Table of electron affinity, minimum direct gap and ionisation energy for films that contain gallium

Below are the electron affinity, minimum direct gap and ionisation energy for 6 films that contain gallium. All values were calculated with AM05 using SIESTA 5.4.2. The crystal structures were relaxed beforehand with r2SCAN, a different method from the one used for these values.

| crystal | crystal structure | film | electron affinity (eV) | minimum direct gap (eV) | ionisation energy (eV) |
|---|---|---|---|---|---|
| Ga2InP3(10-10) | P6_3mc | 6.8 Å | 3.71 | 1.25 | 4.962 |
| Al4GaSb5(010) | Imm2 | 10.9 Å | 3.98 | 1.25 | 4.577 |
| AlGa4P5(11-20) | R3m | 7.7 Å | 4.05 | 1.60 | 5.301 |
| Al4GaAsP4(11-20) | R3m | 7.8 Å | 4.08 | 1.49 | 5.361 |
| GaIn2Sb3(100) | Imm2 | 6.8 Å | 4.19 | 0.68 | 4.479 |
| AlGaS3(001) | C2/m | 13.5 Å | 4.70 | 1.61 | 6.224 |

AlGaS3(001) has the largest minimum direct gap in the table, 1.61 eV, and GaIn2Sb3(100) the smallest, 0.68 eV. On the whole, the ionisation energy is higher where the minimum direct gap is larger. AlGa4P5(11-20) goes against this tendency. Its minimum direct gap is larger than that of Al4GaAsP4(11-20) (1.60 eV against 1.49 eV), yet its ionisation energy, 5.301 eV, is lower than the 5.361 eV of Al4GaAsP4(11-20).